## The mean nearest-neighbour distance, lattice parameter c and density of crystals of space group P4/mmm that contain tellurium

For 8 crystals of space group P4/mmm that contain tellurium, we calculated the mean nearest-neighbour distance, lattice parameter c and density with AM05, using VASP. The results are collected in the table that follows. Unlike the other columns, the mean atomic mass requires no calculation of the crystal. The formula alone fixes it.

```
crystal     mean nearest-neighbour distance (Å)  mean atomic mass (u)   c (Å)  density (g/cm³)
InPbTe2                                  3.1700                   144  6.3432              7.5
SnPbTeSe                                 3.1135                   133  6.2271              7.3
NaBiTe2                                  3.0869                   122  6.1738              6.5
GeSnTe2                                  3.0581                   112  6.1202              6.5
Ge2TeSe                                  2.8761                    88  5.7581              6.1
Ga2TeS                                   2.7676                    75  5.5353              5.8
NaLiSc2Te4                               2.8978                    79  5.7955              5.1
SrMgTe2                                  3.1729                    92  6.3559              4.8
```

No crystal here exceeds SrMgTe2 in lattice parameter c, which reaches 6.3559 Å, and none falls below Ga2TeS, at 5.5353 Å. If the crystals are ranked by mean nearest-neighbour distance and then by lattice parameter c, the two rankings match from top to bottom.